Here we look at 8 crystals with the half-Heusler structure. Their effective hole mass and minimum direct gap, given in the table, come from calculations with LDA carried out in FLEUR. The crystal structures used here had been relaxed beforehand with another method, PBEsol. The mean atomic mass is simply obtained from the formula of each crystal, not from the calculations.

| crystal | hole mass (mₑ) | mean atomic mass (u) | minimum direct gap (eV) |
|---|---|---|---|
| HfPtSi | 0.44 | 134 | 2.1 |
| ZrCoAs | 1.19 | 75 | 2.0 |
| ZrPtGe | 0.39 | 120 | 1.9 |
| TiPdGe | 0.84 | 76 | 1.5 |
| TiNiGe | 0.88 | 60 | 1.3 |
| ZrPdGe | 0.52 | 90 | 1.2 |
| LuNiP | 0.24 | 88 | 1.2 |
| VCoSi | 0.64 | 46 | 1.0 |

Broadly speaking, the crystals with a larger effective hole mass are those with a lower mean atomic mass, though the link is a tendency rather than a rule. One exception is HfPtSi compared with LuNiP. Its effective hole mass of 0.44 mₑ exceeds the 0.24 mₑ of LuNiP, while its mean atomic mass of 134 u is higher than the 88 u of LuNiP. The effective hole mass is largest for ZrCoAs, at 1.19 mₑ, and smallest for LuNiP, at 0.24 mₑ.